Here are 6 crystals that contain gallium with their elastic constant C44, density, Young's modulus and elastic constant C33. The values come from PBE calculations run in VASP 6.6.1.

| crystal | structure | C44 (GPa) | density (g/cm³) | Young's modulus (GPa) | C33 (GPa) |
|---|---|---|---|---|---|
| GaAlN2 | R-3m | 133 | 5.7 | 396 | 559 |
| LaGa2BiO6 | P4/mmm | 95 | 8.1 | 235 | 290 |
| GaInP2 | P3m1 | 32 | 4.3 | 95 | 146 |
| Ga2SbP | P-4m2 | 45 | 4.8 | 90 | 94 |
| Ga2In3Sb2As3 | R3m | 22 | 5.3 | 63 | 94 |
| Ga2CdS4 | I-4 | 31 | 3.8 | 54 | 54 |

Broadly, the crystals with a higher elastic constant C33 are the ones with a higher density, though there are exceptions. A case that breaks the pattern is GaInP2. Its elastic constant C33 is higher than that of Ga2In3Sb2As3 (146 GPa vs. 94 GPa), and still its density is lower, 4.3 g/cm³ against 5.3 g/cm³ for Ga2In3Sb2As3. The density ranges from 3.8 g/cm³ for Ga2CdS4 up to 8.1 g/cm³ for LaGa2BiO6.